**Computed formation energy and mean nearest-neighbour distance across crystals of space group C2/m that contain selenium**

Calculated formation energy and mean nearest-neighbour distance are given for 17 crystals of space group C2/m that contain selenium, using PBEsol as implemented in GPAW.

```
crystal	formation energy (eV/atom)	mean nearest-neighbour distance (Å)
Ge4Te2SeS	-0.17	2.7765
Ge7TeSe6	-0.22	2.7749
Sn3SeS2	-0.46	2.8718
Sn4TeSe2S	-0.39	2.9440
Ti3SiSe8	-0.79	2.4807
Bi2Sb2Te3Se3	-0.23	2.8854
Pb4Te2SeS	-0.44	3.0438
LiAg3Se2	-0.31	2.6189
Sc2Ge3Te3Se3	-0.69	2.7470
Sn4Te2SeS	-0.35	2.9665
Sn8TeSe7	-0.41	2.9678
In2BiSbSe4	-0.33	2.9470
BiTeSe	-0.20	2.8164
WSnTe3Se	-0.06	2.6786
Ge3Bi2Te3Se3	-0.16	2.8236
Sn3Te2Se	-0.33	3.0307
Ge3Te2Se	-0.14	2.8465
```

We find the smallest mean nearest-neighbour distance for Ti3SiSe8, 2.4807 Å, and the largest for Pb4Te2SeS, 3.0438 Å. We see no systematic dependence of mean nearest-neighbour distance on formation energy here. Replacing one element by its heavier group neighbour raises mean nearest-neighbour distance each time: Ge4Te2SeS 2.7765 Å, Sn4Te2SeS 2.9665 Å, Pb4Te2SeS 3.0438 Å.